### Computed net spin moment per atom, Fermi velocity and degree of spin polarisation near the Fermi level for crystals that contain cobalt

The net spin moment per atom, Fermi velocity and degree of spin polarisation near the Fermi level of 13 crystals that contain cobalt were calculated with PW91 in GPAW 26.7.0, and the results are collected in the following table. All values refer to crystal structures that had been relaxed with PBE in an earlier step.

| crystal | net moment per atom (μB) | mean Fermi velocity (×10⁵ m/s) | degree of spin polarisation (%) |
|---|---|---|---|
| AlCoNiIr (F-43m) | 0.5 | 2.54 | 58.0 |
| CoNi2Pd (P-6m2) | 0.8 | 2.70 | 71.0 |
| FeCo2 (I4/mmm) | 1.9 | 3.76 | 50.9 |
| AlCoNiCu (F-43m) | 0.3 | 2.30 | 60.9 |
| FeCo (WC type) | 2.0 | 2.24 | 50.6 |
| CoPdGe (P3m1) | 0.3 | 2.81 | 30.9 |
| Co2PCl (P-4m2) | 0.3 | 1.61 | 55.0 |
| FeCo (CsCl type) | 2.3 | 3.88 | 56.0 |
| CoCuPd (P3m1) | 0.7 | 3.12 | 66.2 |
| CoPdPt (P3m1) | 0.9 | 3.66 | 66.0 |
| MnCo2Ge (Heusler) | 1.3 | 4.96 | 97.5 |
| CoNiPd (P3m1) | 0.9 | 2.94 | 72.2 |
| Fe2CoPd (P-6m2) | 1.8 | 2.27 | 73.0 |

No clear relation between Fermi velocity and degree of spin polarisation near the Fermi level is apparent in this table. MnCo2Ge and CoPdGe mark the two ends of the degree of spin polarisation near the Fermi level range, at 97.5 % and 30.9 % respectively.